# Crystals that contain phosphorus: density and effective hole mass

Below are the density and effective hole mass of 9 crystals that contain phosphorus. The calculations used PBE as implemented in VASP 6.6.1.

\begin{tabular}{lrrr}
\hline
crystal & structure & density (g/cm³) & hole mass (mₑ) \\
\hline
BaLa3P3S & P-6m2 & 4.2 & 0.431 \\
AlGa3In2AsP5 & P1 & 4.2 & 0.182 \\
Ga8As7P & Pm & 4.9 & 0.054 \\
In8AsP7 & Cm & 4.7 & 0.069 \\
AlIn2As2P & I-4m2 & 4.6 & 0.089 \\
Ga5AsP4 & R3m & 4.2 & 0.185 \\
Al3GaAs3P & R3m & 3.7 & 0.200 \\
Al6AsP5 & R3 & 2.5 & 0.408 \\
AlIn2As2P & P3m1 & 4.6 & 0.084 \\
\hline
\end{tabular}

The density is highest for Ga8As7P, at 4.9 g/cm³, and lowest for Al6AsP5, at 2.5 g/cm³. Crystals with a higher density mostly have a smaller effective hole mass. BaLa3P3S and Al3GaAs3P run counter to this tendency. The density of BaLa3P3S (4.2 g/cm³) exceeds that of Al3GaAs3P (3.7 g/cm³), whereas the effective hole mass of BaLa3P3S (0.431 mₑ) is larger than that of Al3GaAs3P (0.200 mₑ). Averaged over the 4 crystals that contain indium, the density is 4.5 g/cm³. For the rest it is 3.9 g/cm³.